The following table contains the electron affinity, ionisation energy and band gap of 7 films with (11-20) faces. These values were obtained by calculation with PBE0@PBE, run in GPAW 26.7.0. The structures used here had previously been relaxed with LDA.

| crystal | crystal structure | film | electron affinity (eV) | ionisation energy (eV) | band gap (eV) |
|---|---|---|---|---|---|
| SnC(11-20) | wurtzite | 7.1 Å, H-capped | 1.34 | 5.6 | 4.3 |
| NaNbO3(11-20) | R3c | 8.1 Å | 3.29 | 8.7 | 5.5 |
| Zn2CdTe3(11-20) | P3m1 | 8.7 Å | 2.79 | 6.1 | 3.3 |
| Si3Ge(11-20) | P3m1 | 7.7 Å, H-capped | 2.59 | 5.5 | 2.9 |
| NaAlSeS(11-20) | R3m | 16.2 Å | 2.29 | 5.9 | 3.6 |
| InAlN2(11-20) | P3m1 | 6.6 Å | 3.62 | 6.5 | 2.9 |
| Mg2ZnCdO4(11-20) | P3m1 | 4.9 Å | 3.07 | 7.3 | 4.2 |

The ionisation energy ranged from 5.5 eV for Si3Ge(11-20) to 8.7 eV for NaNbO3(11-20). A higher ionisation energy was usually found in the crystals whose electron affinity was larger. One exception was Si3Ge(11-20), whose electron affinity of 2.59 eV was larger than the 1.34 eV of SnC(11-20), while its ionisation energy, 5.5 eV, was lower than that of SnC(11-20), 5.6 eV.